### Computed band gap and net spin moment per atom for a set of crystals that contain gadolinium

What follows is a table of band gap and net spin moment per atom for 10 crystals that contain gadolinium, computed with VASP 6.6.1 at the HSE06 level. The geometries come from an earlier relaxation with PBEsol and were kept as they were for the present calculations. The mean atomic mass is included for reference and comes from the formula, not from the calculations.

<table>
<tr><th>crystal</th><th>structure</th><th>band gap (eV)</th><th>mean atomic mass (u)</th><th>net moment per atom (μB)</th></tr>
<tr><td>YbGdAl2O6</td><td>P-3m1</td><td>5.20</td><td>48</td><td>0.7</td></tr>
<tr><td>GdYPt2Sb2</td><td>R3m</td><td>0.82</td><td>147</td><td>1.2</td></tr>
<tr><td>GdNbO4</td><td>C2/c</td><td>5.13</td><td>52</td><td>1.2</td></tr>
<tr><td>GdNbO4</td><td>I4_1/amd</td><td>5.58</td><td>52</td><td>1.2</td></tr>
<tr><td>GdInO3</td><td>P3m1</td><td>3.21</td><td>64</td><td>1.4</td></tr>
<tr><td>GdCl3</td><td>P6_3/m</td><td>5.36</td><td>66</td><td>1.8</td></tr>
<tr><td>KGdTe2</td><td>R-3m</td><td>1.66</td><td>113</td><td>1.8</td></tr>
<tr><td>Gd4BiSbC4</td><td>P4/mmm</td><td>0.00</td><td>101</td><td>2.7</td></tr>
<tr><td>SmGd2AlN</td><td>P4/mmm</td><td>0.00</td><td>101</td><td>3.9</td></tr>
<tr><td>Gd3InN</td><td>Pm-3m</td><td>0.00</td><td>120</td><td>4.3</td></tr>
</table>

Of all entries, Gd3InN has the largest net spin moment per atom, at 4.3 μB, while YbGdAl2O6 has the smallest net spin moment per atom, at 0.7 μB. The net spin moments per atom and band gaps in the table broadly move in opposite directions, so that a crystal with a larger net spin moment per atom usually has a smaller band gap. Set against GdYPt2Sb2, GdCl3 breaks the pattern: with 1.8 μB its net spin moment per atom is larger than the 1.2 μB of GdYPt2Sb2, but with 5.36 eV its band gap is larger than the 0.82 eV of GdYPt2Sb2. The same kind of departure appears when GdNbO4 (I4_1/amd) is compared with YbGdAl2O6. The net spin moment per atom of GdNbO4 (I4_1/amd) is larger, at 1.2 μB versus 0.7 μB, while its band gap is larger, at 5.58 eV versus 5.20 eV. For the 4 crystals that contain oxygen, the mean net spin moment per atom comes to 1.1 μB, against 2.6 μB for the other entries.